**Density, basal-plane phonon-limited resistivity at 300 K and product of resistivity and mean free path of crystals that contain molybdenum**

Calculations with r2SCAN, carried out in the unnamed plane-wave code, yielded the density, basal-plane phonon-limited resistivity at 300 K and product of resistivity and mean free path of the 14 crystals that contain molybdenum shown in the table.

```
crystal    structure  density (g/cm³)  basal-plane phonon-limited resistivity at 300 K (μΩ cm)  resistivity × mean free path (×10⁻¹⁶ Ω m²)
NbWMo2        P4/mmm           12.015                                                      4.1                                        8.16
TaMo2         P4/mmm           12.662                                                      4.5                                        8.75
NbMo5         P4/mmm            9.911                                                      5.3                                        7.43
NbVMo2        P4/mmm            8.980                                                      5.4                                        6.40
Pt3Mo         I4/mmm           18.652                                                     12.0                                        8.98
V3Mo2           R-3m            8.109                                                     14.1                                        8.11
VMo2N3           R32            8.242                                                     17.4                                        6.92
TiMoSi4       P4/mmm            5.189                                                     20.4                                       14.88
TaNb2MoC2       P3m1            9.902                                                     23.4                                       16.36
Ti2NiMo       P4/mmm            7.134                                                     27.0                                        9.28
Nb2MoCN2       P-6m2            8.257                                                     27.3                                       23.46
TaWMoAs3          R3           11.461                                                     30.2                                       12.25
Pd5Mo          P-62m           11.714                                                     48.1                                       13.82
Cu4Mo           I4/m            9.382                                                     51.3                                       13.57
```

- Crystals with a larger product of resistivity and mean free path tend to have a higher basal-plane phonon-limited resistivity at 300 K as well.
- An exception is formed by TaMo2 and VMo2N3: TaMo2 has the larger product of resistivity and mean free path (8.75 ×10⁻¹⁶ Ω m² against 6.92 ×10⁻¹⁶ Ω m²), yet its basal-plane phonon-limited resistivity at 300 K is lower (4.5 μΩ cm against 17.4 μΩ cm).
- A further exception is formed by NbWMo2 and NbVMo2: NbWMo2 has the larger product of resistivity and mean free path of the two (8.16 ×10⁻¹⁶ Ω m² against 6.40 ×10⁻¹⁶ Ω m²), yet its basal-plane phonon-limited resistivity at 300 K is lower than that of NbVMo2 (4.1 μΩ cm against 5.4 μΩ cm).
- The largest product of resistivity and mean free path in the table is found for Nb2MoCN2 (23.46 ×10⁻¹⁶ Ω m²), the smallest for NbVMo2 (6.40 ×10⁻¹⁶ Ω m²).